The table below holds 7 films with (001) faces. Its columns give the mean nearest-neighbour distance, surface energy, net spin moment per atom and work function. The values come from calculations with PBE in VASP.

| crystal | crystal structure | film | mean nearest-neighbour distance (Å) | surface energy (J/m²) | net moment per atom (μB) | work function (eV) |
|---|---|---|---|---|---|---|
| EuO(001) | rock salt | 5.1 Å | 2.35 | 0.5 | 3.5 | 2.493 |
| MnO(001) | rock salt | 13.3 Å | 2.22 | 0.5 | 2.4 | 3.117 |
| GdN(001) | rock salt | 10.0 Å | 2.36 | 0.9 | 3.5 | 2.642 |
| Al2CoNi(001) | Cmcm | 4.1 Å | 2.47 | 1.8 | 0.0 | 4.715 |
| Ni(001) | fcc | 7.0 Å | 2.44 | 2.2 | 0.7 | 4.894 |
| Fe4Ni(001) | I4/mmm | 14.2 Å | 2.44 | 2.4 | 2.3 | 3.882 |
| Fe(001) | bcc | 21.2 Å | 2.45 | 2.5 | 2.4 | 3.895 |

The mean surface energy is 2.1 J/m² for the 3 crystals that contain nickel. It is 1.1 J/m² for the others. A larger mean nearest-neighbour distance usually means a higher surface energy in this table. The link is a tendency, not an exact one. Compare Al2CoNi(001) with Fe4Ni(001). The mean nearest-neighbour distance of Al2CoNi(001) is larger, 2.47 Å against 2.44 Å. But the surface energy of Al2CoNi(001) is lower, 1.8 J/m² against 2.4 J/m².